The table lists the maximum atomic spin moment, Fermi velocity and degree of spin polarisation near the Fermi level of 11 crystals that contain nitrogen, calculated with LAK in VASP. Structural relaxation was carried out beforehand with PBEsol.

| crystal | structure | max. spin moment of an atom (μB) | mean Fermi velocity (×10⁵ m/s) | degree of spin polarisation (%) |
|---|---|---|---|---|
| ZrCrN2 | P-3m1 | 2.53 | 5.619 | 19.10 |
| TaCrN2 | R-3m | 2.40 | 5.018 | 20.35 |
| CrMoN2 | R-3m | 2.78 | 4.924 | 26.40 |
| NbCrN2 | R-3m | 2.52 | 4.511 | 32.32 |
| ZrCrCN | P4/mmm | 2.61 | 6.347 | 36.94 |
| HfCrCN | P4/mmm | 2.60 | 6.609 | 37.42 |
| Fe2NF | R-3m | 3.23 | 2.956 | 44.01 |
| TiCrCN | R3m | 2.53 | 4.031 | 48.22 |
| CrN | rock salt | 2.79 | 2.501 | 74.61 |
| DyYN2 | P4/mmm | 4.75 | 0.801 | 96.26 |
| HfCrNO | R3m | 1.39 | 3.045 | 98.22 |

The degree of spin polarisation near the Fermi level tends to decrease as the Fermi velocity increases: crystals whose Fermi velocity is higher mostly have a lower degree of spin polarisation near the Fermi level. Compared with TaCrN2, HfCrCN has a higher Fermi velocity (6.609 ×10⁵ m/s against 5.018 ×10⁵ m/s) and nevertheless a higher degree of spin polarisation near the Fermi level (37.42 % against 20.35 %). ZrCrCN and CrMoN2 also depart from the trend. ZrCrCN has the higher Fermi velocity (6.347 ×10⁵ m/s against 4.924 ×10⁵ m/s) but the higher degree of spin polarisation near the Fermi level (36.94 % against 26.40 %). Among the listed crystals, the degree of spin polarisation near the Fermi level is highest for HfCrNO (98.22 %) and lowest for ZrCrN2 (19.10 %).